**Data set: band gaps of crystals of three elements**

We calculate the band gaps of 9 crystals of three elements with revPBE+D3(BJ), running CP2K 2026.2, and collect the results in this table. A prior relaxation with PBE provides the crystal structures for these calculations. The mean atomic mass does not come from the calculations. It follows directly from the formula.

| crystal | band gap (eV) | mean atomic mass (u) |
|---|---|---|
| Ba2PbO4 (I4/mmm) | 1.145 | 78 |
| La2SO6 (C2/c) | 5.365 | 45 |
| LaGaO3 (R-3c) | 3.342 | 51 |
| Ce2BiO2 (I4/mmm) | 0.000 | 104 |
| SrSnO3 (Pnma) | 1.734 | 51 |
| Ge5Sn3C2 (Imm2) | 0.000 | 74 |
| NaHO (Cmcm) | 3.027 | 13 |
| NaSbSe2 (Fd-3m) | 0.994 | 76 |
| Sn3PbO8 (Cmmm) | 0.000 | 58 |

As a rule, though not without exceptions, the mean atomic mass is lower where the band gap is larger. Ba2PbO4 and Sn3PbO8 run against this tendency: Ba2PbO4 has the larger band gap (1.145 eV against 0.000 eV), yet its mean atomic mass is higher (78 u against 58 u). The mean band gap is 0.578 eV among the 3 crystals that contain tin and 2.312 eV among the others.